Calculations with MACE-MPA-0 in MACE have now been completed for 18 crystals of space group Cmme, and the table presents the resulting mean nearest-neighbour distance and density. The mean atomic mass is included for reference. It is obtained from the formula and does not depend on the calculations.

```
crystal    mean nearest-neighbour distance (Å)  mean atomic mass (u)  density (g/cm³)
NbW                                      2.765                   138            13.45
TaNbW4                                   2.751                   168            16.68
NbReW                                    2.708                   154            15.71
NdBrO                                    2.670                    80             6.40
TiMoSi4                                  2.609                    43             5.22
SrSeS                                    2.543                    66             3.78
FeCoNiW                                  2.525                    89            12.54
Al2CoCu                                  2.495                    44             5.92
Zn3AsP                                   2.490                    60             5.07
BaNi2AsP                                 2.487                    72             6.16
TaVCo6                                   2.468                    73            10.33
CoMoSi4                                  2.455                    45             5.82
FeCo                                     2.453                    57             8.24
CaAgO2                                   2.230                    45             5.41
ZrHfTi2N4                                2.174                    53             8.05
InAuO                                    2.163                   109             8.41
Y3TaO7                                   2.161                    51             6.37
NaAuO                                    2.098                    79             6.75
```

In general, the higher the mean atomic mass, the higher the density, with some exceptions. SrSeS and Al2CoCu form an exception: the higher mean atomic mass belongs to SrSeS (66 u, compared with 44 u), whereas its density (3.78 g/cm³) is lower than that of Al2CoCu (5.92 g/cm³). The lower density of SrSeS relative to Al2CoCu, despite its heavier atoms, is explained by its volume per atom of 29.1 Å³, compared with 12.4 Å³ for Al2CoCu. Another exception concerns BaNi2AsP and ZrHfTi2N4. With a mean atomic mass of 72 u, BaNi2AsP exceeds ZrHfTi2N4 (53 u) in this respect, but its density (6.16 g/cm³) is lower than that of ZrHfTi2N4 (8.05 g/cm³). Since density is the mean atomic mass divided by the volume per atom, the larger volume per atom of BaNi2AsP (19.4 Å³, against 10.9 Å³ for ZrHfTi2N4) more than offsets its heavier atoms and makes it the less dense crystal. The highest density in the table belongs to TaNbW4 (16.68 g/cm³), the lowest to SrSeS (3.78 g/cm³).